### Point defects in crystals that contain nitrogen: defect formation energy and density of states near the Fermi level

Calculated values of defect formation energy and density of states near the Fermi level are given below for 6 point defects in crystals that contain nitrogen. All calculations used PBE and were run in VASP.

```
crystal	crystal structure	defect	defect formation energy (eV)	DOS within 0.4 eV of the Fermi level (states/eV per atom)
TiTaN2	P-3m1	Ti-on-Ta antisite, cell of 36 atoms	-1.1	0.547
ZrTiVN3	P3m1	N vacancy (next to 3 Ti and 3 V), cell of 23 atoms	1.6	0.487
Ti3NbN4	P4/mmm	C interstitial, cell of 33 atoms	5.1	0.411
ZrTiN2	P4/mmm	O interstitial, cell of 33 atoms	-0.1	0.409
TiTaCN	R3m	Ti vacancy, cell of 27 atoms	3.8	0.274
Hf5N5O2	C2/m	O vacancy, cell of 35 atoms	6.0	0.141
```

For density of states near the Fermi level, the extremes are the Ti-on-Ta antisite in TiTaN2 at 0.547 states/eV per atom and the O vacancy in Hf5N5O2 at 0.141 states/eV per atom, the former being the highest and the latter the lowest in the table. The data suggest that the defect formation energy is generally lower for crystals with a higher density of states near the Fermi level.

The N vacancy in ZrTiVN3 and the O interstitial in ZrTiN2 are an exception: the density of states near the Fermi level of the N vacancy in ZrTiVN3 is higher (0.487 states/eV per atom against 0.409 states/eV per atom), but its defect formation energy of 1.6 eV is higher than that of the O interstitial in ZrTiN2 (-0.1 eV). A similar density of states near the Fermi level does not guarantee a similar defect formation energy. The C interstitial in Ti3NbN4 (0.411 states/eV per atom) and the O interstitial in ZrTiN2 (0.409 states/eV per atom) have defect formation energies of 5.1 eV and -0.1 eV respectively.